## Computed gap between filled and empty levels, maximum shift of a host atom and outward shift of the neighbours for point defects in crystals that contain zinc

Using the unnamed code with r2SCAN, I obtained the gap between filled and empty levels, maximum shift of a host atom and outward shift of the neighbours of 7 point defects in crystals that contain zinc, listed in the table below.

| crystal | crystal structure | defect | gap between filled and empty levels (eV) | max. shift of a host atom (Å) | mean outward shift of neighbours (Å) |
|---|---|---|---|---|---|
| ZnH2O2 | – | O vacancy, sheet, cell of 34 atoms | 2.948 | 1.102 | -1.102 |
| MgZnSiO4 | Imma | Si-on-Mg antisite, cell of 28 atoms | 1.292 | 0.407 | 0.014 |
| ZnCdSn2O6 | R3 | Sn-on-Zn antisite, cell of 40 atoms | 0.752 | 0.199 | 0.102 |
| Zn3Hg2Se5 | R3m | Zn-on-Hg antisite (site 2 of 2), cell of 30 atoms | 0.401 | 0.258 | -0.174 |
| Li2ZnSeO | P4/mmm | Se-on-Zn antisite, cell of 40 atoms | 0.333 | 0.365 | 0.045 |
| MgZn2Te3 | Cm | Mg vacancy (site 1 of 2), cell of 35 atoms | 0.000 | 0.251 | -0.218 |
| MgZnO2 | P3m1 | Zn vacancy (site 3 of 3), cell of 47 atoms | 0.000 | 0.135 | 0.108 |

As a rule, though with some exceptions, I find a smaller maximum shift of a host atom for crystals whose outward shift of the neighbours is larger. This does not hold for the Si-on-Mg antisite in MgZnSiO4 and the Mg vacancy in MgZn2Te3. Although the outward shift of the neighbours of the Si-on-Mg antisite in MgZnSiO4 is larger (0.014 Å compared with -0.218 Å), its maximum shift of a host atom of 0.407 Å is larger than the 0.251 Å of the Mg vacancy in MgZn2Te3. Of the crystals in the table, the Zn vacancy in MgZnO2 has the largest outward shift of the neighbours (0.108 Å) and the O vacancy in ZnH2O2 the smallest (-1.102 Å).